## Mean nearest-neighbour distance and bulk modulus for a set of crystals that contain indium

This table gives calculated values of the mean nearest-neighbour distance and bulk modulus for 9 crystals that contain indium. The calculations used PET-OMat-S as implemented in UPET. The mean atomic mass in the table is not a result of the calculations but follows directly from the chemical formula.

| crystal | structure | mean atomic mass (u) | mean nearest-neighbour distance (Å) | bulk modulus (GPa) |
|---|---|---|---|---|
| Ga4In4Sb5AsP2 | Fmm2 | 92.7 | 2.60 | 45.4 |
| Ga2In2SbAs2P | Pmm2 | 84.0 | 2.54 | 51.4 |
| InP | WC type | 72.9 | 2.81 | 62.2 |
| Ga5InSbAs2P3 | Pm | 69.0 | 2.44 | 59.6 |
| Al4GaIn3 | Pm | 65.3 | 2.89 | 47.2 |
| YScIn2N4 | Fmmm | 52.4 | 2.32 | 159.6 |
| VInC2 | P6_3mc | 47.4 | 1.96 | 132.1 |
| CrInFeO4 | R3m | 41.0 | 2.04 | 143.7 |
| ScAl2GaIn2N6 | Cm | 40.2 | 1.99 | 149.2 |

- The mean atomic mass and the bulk modulus broadly move in opposite directions: where the mean atomic mass is higher, the bulk modulus is mostly lower.
- The trend does not hold everywhere. Compared with Al4GaIn3, InP has a higher mean atomic mass (72.9 u against 65.3 u), but its bulk modulus is higher (62.2 GPa against 47.2 GPa).
- The highest bulk modulus in the table belongs to YScIn2N4 (159.6 GPa), the lowest to Ga4In4Sb5AsP2 (45.4 GPa).
- Taking the 4 crystals that contain phosphorus as a group, their mean bulk modulus is 54.6 GPa. The remaining crystals average 126.4 GPa.